## The work function, density of states near the Fermi level and surface energy of films that contain aluminium

For this part of the work we calculated the work function, density of states near the Fermi level and surface energy of 7 films that contain aluminium, using PBE as implemented in CP2K, and the results are collected in the table below.

| crystal | crystal structure | film | work function (eV) | DOS within 0.2 eV of the Fermi level (states/eV per atom) | surface energy (J/m²) |
|---|---|---|---|---|---|
| AlPt(001) | P2_13 | 9.8 Å | 4.6 | 0.30 | 1.43 |
| Al3Ni2(10-10) | P-3m1 | 7.0 Å | 4.6 | 0.39 | 2.16 |
| AlRh(110) | CsCl type | 8.5 Å | 4.9 | 0.43 | 1.84 |
| Nb2AlC(10-10) | P6_3/mmc | 13.5 Å | 4.0 | 0.55 | 2.80 |
| VAl(110) | P4/mmm | 3.8 Å | 4.4 | 0.77 | 1.79 |
| TaAl3(100) | I4/mmm | 3.9 Å | 4.4 | 1.00 | 2.04 |
| Y3Al2(100) | P4_2/mnm | 8.2 Å | 3.3 | 1.20 | 1.20 |

The work function ranges from 3.3 eV for Y3Al2(100) up to 4.9 eV for AlRh(110). As the work function becomes larger, the density of states near the Fermi level generally becomes lower, though a few crystals may depart from this pattern. Against this trend, AlRh(110) combines a larger work function than AlPt(001) (4.9 eV versus 4.6 eV) with a density of states near the Fermi level that is higher (0.43 states/eV per atom versus 0.30 states/eV per atom).